### Calculated maximum atomic spin moments of crystals that contain cobalt

The table below lists the maximum atomic spin moments of 7 crystals that contain cobalt, calculated with LDA in FLEUR MaX-R8.1. These calculations start from structures that had already been relaxed with rev-vdW-DF2. The mean atomic mass is derived from the formula alone and is included for reference.

| crystal | structure | max. spin moment of an atom (μB) | mean atomic mass (u) |
|---|---|---|---|
| Co3Se2S | P4/nmm | 0.0 | 61 |
| Co2SeS | P4mm | 0.1 | 57 |
| CoO2 | CdI2 type | 0.5 | 30 |
| CoI2 | CdI2 type | 0.9 | 104 |
| CoNiBr4 | C2/m | 2.4 | 73 |
| CoBr2 | CdI2 type | 2.4 | 73 |
| CoCl2 | R-3m | 2.5 | 43 |

The largest maximum atomic spin moment in the table belongs to CoCl2, at 2.5 μB, and the smallest to Co3Se2S, at 0.0 μB. No clear trend links the maximum atomic spin moment to the mean atomic mass across this set.